Calculated density and mean nearest-neighbour distance, crystals of space group P-6m2 that contain tin

I computed density and mean nearest-neighbour distance for 11 crystals of space group P-6m2 that contain tin with MACE-MPA-0, using MACE. The results are in the table. The mean atomic mass is not computed. I derived it from the formula.

```
crystal       density (g/cm³)  mean nearest-neighbour distance (Å)  mean atomic mass (u)
AuPd2Sn                11.856                                 2.74                132.13
Ag3Pd3Sn2              10.256                                 2.89                110.04
NiAuSn2                 9.969                                 2.65                123.27
CuAuSn2                 9.568                                 2.69                124.48
In2AuSn                 9.006                                 2.99                136.33
Cu5Sn                   8.182                                 2.59                 72.74
InAgSn2                 7.056                                 2.94                115.03
YMn6Si3Ge2Sn            6.709                                 2.55                 58.98
Mg2Cu4SiSn              6.013                                 2.46                 56.20
GeSn                    5.478                                 2.57                 95.67
SiSn                    4.412                                 2.50                 73.40
```

- In2AuSn has the largest mean nearest-neighbour distance in the table, 2.99 Å. Mg2Cu4SiSn has the smallest, 2.46 Å.
- The mean atomic mass and the mean nearest-neighbour distance tend to rise together in this table.
- One exception: AuPd2Sn has a higher mean atomic mass than InAgSn2, 132.13 u against 115.03 u, but its mean nearest-neighbour distance is smaller, 2.74 Å against 2.94 Å.